The table below covers 13 crystals that contain sulfur and gives the shear modulus, volume per atom, maximum zone-centre phonon frequency without LO shift and transverse speed of sound of each. Stillinger-Weber calculations in LAMMPS supply every value.

```
crystal               shear modulus (GPa)  volume per atom (Å³)  max. phonon at Γ, no LO shift (cm⁻¹)  transverse speed of sound (km/s)
Zn4TeS3 (P3m1)                       35.8                22.195                                 449.1                             2.809
Zn4TeSe2S (Amm2)                     34.1                23.596                                 413.5                             2.589
Zn3Cd3TeSe3S2 (P31m)                 34.0                25.105                                 418.5                             2.531
Cd3TeS2 (P3m1)                       30.1                27.593                                 361.9                             2.383
Zn2Hg3Se2S3 (R3m)                    27.6                24.233                                 407.4                             2.019
CdHg2Se2S (Imm2)                     24.6                26.973                                 351.2                             1.845
Zn2Hg2TeSe2S (P3m1)                  24.3                25.793                                 403.0                             1.885
Zn5HgTe5S (Cm)                       22.9                27.574                                 398.0                             1.950
Hg4SeS3 (P3m1)                       22.7                25.833                                 344.8                             1.700
Hg3SeS2 (Imm2)                       22.2                26.083                                 344.9                             1.677
Hg4TeS3 (P-4m2)                      19.2                26.993                                 343.7                             1.561
Hg4TeSeS2 (Cm)                       19.0                27.763                                 334.0                             1.540
Hg5Te4S (Imm2)                       14.9                31.720                                 325.6                             1.359
```

Zn4TeS3 has the highest shear modulus in the table, at 35.8 GPa, and Hg5Te4S has the lowest, at 14.9 GPa. A higher shear modulus generally goes with a higher transverse speed of sound in this table. CdHg2Se2S and Zn5HgTe5S run against this tendency: CdHg2Se2S has the higher shear modulus (24.6 GPa against 22.9 GPa), yet its transverse speed of sound is lower (1.845 km/s against 1.950 km/s). The 9 crystals that contain mercury have a mean shear modulus of 21.9 GPa. The others average 33.5 GPa.